The table holds calculated volumes per atom for 6 crystals of three elements. The method was PBE, and the program was VASP. Note the mean atomic mass column. It is taken from the formula, not from the calculations.

```
crystal	structure	volume per atom (Å³)	mean atomic mass (u)
W4HS8	Cm	20.24	76
IrRu3Si	Pm-3m	15.92	105
PtSi4Ge	Cmmm	16.89	63
Rb2NbSb2	I4/mmm	36.12	101
MgSn3S6	P-31m	24.62	57
Ga4P3N	Pmm2	18.29	48
```

Sort the crystals by volume per atom. The mean atomic mass then rises and falls without a clear trend.